Computed densities of states near the Fermi level of selected crystals of space group Cmcm

Using Quantum ESPRESSO 7.5 with PBE, the densities of states near the Fermi level of 11 crystals of space group Cmcm were calculated, and they are listed in the following table. The crystal structures had been relaxed with PBEsol before these calculations. The mean atomic mass is taken from the formula, so it is not an output of the calculations.

```
crystal  mean atomic mass (u)  DOS within 0.2 eV of the Fermi level (states/eV per atom)
TiSi2                    34.7                                                      0.264
CaBi2                   152.7                                                      0.396
AlSb                     74.4                                                      0.323
AlMoB                    44.6                                                      0.229
Au2PbP2                 132.6                                                      0.323
BaSi                     82.7                                                      0.330
MoB                      53.4                                                      0.444
Al2Co                    37.6                                                      0.486
TiAl2                    33.9                                                      0.717
Sr2AuC                   96.1                                                      0.695
NiP                      44.8                                                      0.428
```

The density of states near the Fermi level ranges from 0.229 states/eV per atom for AlMoB to 0.717 states/eV per atom for TiAl2. In this table, the density of states near the Fermi level and the mean atomic mass show no clear relation.